# Band gap, effective electron mass, formation energy and volume per atom for crystals of space group C2/m, as calculated

For 10 crystals of space group C2/m, the table gives the band gap, effective electron mass, formation energy and volume per atom. These are calculated values, obtained with PBEsol in VASP 6.6.1.

```
crystal      band gap (eV)  electron mass (mₑ)  formation energy (eV/atom)  volume per atom (Å³)
Sr2TaAlO6            3.587                0.77                      −3.202                11.764
ScBiN2               0.321                0.42                      −0.600                13.867
MgAl4SnO8            0.480                0.64                      −2.510                10.549
Ba2Ag2O3             1.768                0.68                      −1.574                22.022
AlGaCu2O4            1.419                0.53                      −1.774                10.441
Al3GaCu4O8           1.690                0.60                      −1.963                10.185
La3Se4Br             0.552                0.64                      −1.887                30.563
Y2Cu3BiO6            2.296                2.05                      −1.935                15.653
Li2Cu2AgCl5          1.072                0.35                      −0.955                20.628
Mg4ZrHfO8            4.039                1.15                      −3.094                11.702
```

There is a tendency for the band gap and the effective electron mass to rise together: crystals with a larger band gap usually have a larger effective electron mass. One exception: AlGaCu2O4 has a larger band gap than MgAl4SnO8 (1.419 eV against 0.480 eV), while its effective electron mass is smaller (0.53 mₑ against 0.64 mₑ). Splitting the table in two, we find a mean effective electron mass of 0.92 mₑ for the 7 crystals that contain oxygen and of 0.47 mₑ for the rest. The effective electron mass is largest for Y2Cu3BiO6, at 2.05 mₑ, and smallest for Li2Cu2AgCl5, at 0.35 mₑ. It should be remembered that not all of these crystals are known to be makeable. Calculations of this kind cannot settle that, and some exist only on paper.